## Calculated density, lattice parameter a, Poisson's ratio and elastic constant C44 for crystals with the half-Heusler structure that contain antimony

We report the density, lattice parameter a, Poisson's ratio and elastic constant C44 of 8 crystals with the half-Heusler structure that contain antimony. Each value was calculated with PET-OMat-S, as implemented in UPET.

```
crystal  density (g/cm³)  a (Å)  Poisson's ratio  C44 (GPa)
SrCuSb               5.8  6.801             0.40        2.4
MgAuSb               8.2  6.527             0.38       19.0
CdCuSb               7.7  6.370             0.33       27.4
ScPtSb               9.2  6.390             0.29       60.6
ScPdSb               7.0  6.380             0.29       59.3
MgCuSb               5.7  6.233             0.27       43.0
TbNiSb               8.7  6.368             0.24       50.9
ScNiSb               6.6  6.103             0.23       66.7
```

Across these crystals, the lattice parameter a does not follow the density in any clear way.